### Computed density, volume per atom and density of states near the Fermi level across crystals that contain carbon

The table below lists the density, volume per atom and density of states near the Fermi level of 9 crystals that contain carbon, all calculated with LDA in VASP.

```
crystal    structure  density (g/cm³)  volume per atom (Å³)  DOS within 0.2 eV of the Fermi level (states/eV per atom)
Ti2SiC         P-6m2            4.465                  12.6                                                       0.37
ZrTaAlC       P6_3mc            8.526                  15.2                                                       0.31
MoC        NiAs type            8.831                  10.1                                                       0.36
ZrV2C3        I4/mmm            6.327                  10.0                                                       0.55
GeSnPb2C2       P3m1            8.414                  20.7                                                       0.41
MoC          WC type            8.938                  10.0                                                       0.21
Ge7C              R3            6.075                  17.8                                                       0.21
Ta4GeC3        P-43m           11.020                  15.7                                                       0.37
Hf2CO           R-3m           13.746                  11.6                                                       0.26
```

Here, volume per atom and density vary without any clear connection between them. The density of a crystal is its mean atomic mass divided by its volume per atom. With the mass in u and the volume in Å³, multiplying the quotient by 1.6605 gives the density in g/cm³. The 3 crystals that contain germanium have a mean volume per atom of 18.1 Å³, the others one of 11.6 Å³.